We consider here 8 crystals that contain nickel, whose net spin moment per atom, volume per atom and formation energy were computed with PBE+U in VASP and are listed in the table that follows. The mean atomic mass depends only on the formula and is therefore not a calculated quantity.

| crystal | structure | net moment per atom (μB) | mean atomic mass (u) | volume per atom (Å³) | formation energy (eV/atom) |
|---|---|---|---|---|---|
| Ca3MnNiO6 | R-3c | 0.09 | 30 | 11.8 | -2.60 |
| Co2NiAs2O8 | P2_1/c | 0.00 | 35 | 12.2 | -1.56 |
| CsKNi2F8 | P4/nmm | 0.00 | 37 | 15.8 | -2.34 |
| Ni2Se3O8 | C2/c | 0.00 | 37 | 14.5 | -1.27 |
| YTlNi6O8 | Pm-3 | 0.59 | 48 | 11.4 | -1.21 |
| Ba4Ni6WO16 | I-4m2 | 0.22 | 50 | 18.2 | -1.79 |
| La3Ni2O7 | Cmcm | 0.25 | 54 | 12.9 | -2.84 |
| EuNi9Ge4 | I4/mcm | 0.50 | 69 | 13.4 | -0.35 |

A higher mean atomic mass tends to accompany a larger net spin moment per atom in this table. Compare CsKNi2F8 with Ca3MnNiO6: the mean atomic mass is higher for CsKNi2F8 (37 u, against 30 u), whereas the net spin moment per atom is smaller (0.00 μB, against 0.09 μB). Calculations of this kind do not reveal whether all of these crystals can actually be made, and some of them exist only on paper.